Crystals that contain sulfur: effective electron mass, band gap and effective hole mass

11 crystals that contain sulfur are listed below with their effective electron mass, band gap and effective hole mass. All values were calculated with LDA in VASP 6.6.1. Geometries come from an earlier relaxation with PBE+D3(BJ).

| crystal | electron mass (mₑ) | band gap (eV) | hole mass (mₑ) |
|---|---|---|---|
| PtSnS4 (C2/m) | 0.92 | 0.7 | 0.48 |
| ZrHf2S6 (P-3m1) | 0.56 | 0.6 | 0.61 |
| Mo2Se3S (P3m1) | 0.53 | 0.6 | 0.89 |
| Al8Te3Se3S2 (P3m1) | 0.52 | 0.6 | 0.32 |
| Hf3TeS5 (R3) | 0.48 | 0.5 | 0.37 |
| WSeS (P6_3mc) | 0.46 | 0.7 | 0.71 |
| HfPtS4 (P2/m) | 0.42 | 0.6 | 0.56 |
| Sn3Se2S4 (P3m1) | 0.32 | 0.7 | 0.67 |
| Se8S (P1) | 0.11 | 0.5 | 0.24 |
| GaInSeS (P-6m2) | 0.10 | 0.4 | 0.26 |
| In2SeS (P-6m2) | 0.08 | 0.3 | 0.12 |

A larger effective hole mass mostly goes with a larger band gap in this table. Compare Mo2Se3S and PtSnS4: effective hole mass 0.89 mₑ against 0.48 mₑ, band gap 0.6 eV against 0.7 eV. Despite the larger effective hole mass, Mo2Se3S has the smaller band gap. For Mo2Se3S the effective hole mass is 0.89 mₑ, the largest effective hole mass listed. For In2SeS it is 0.12 mₑ, the smallest effective hole mass listed.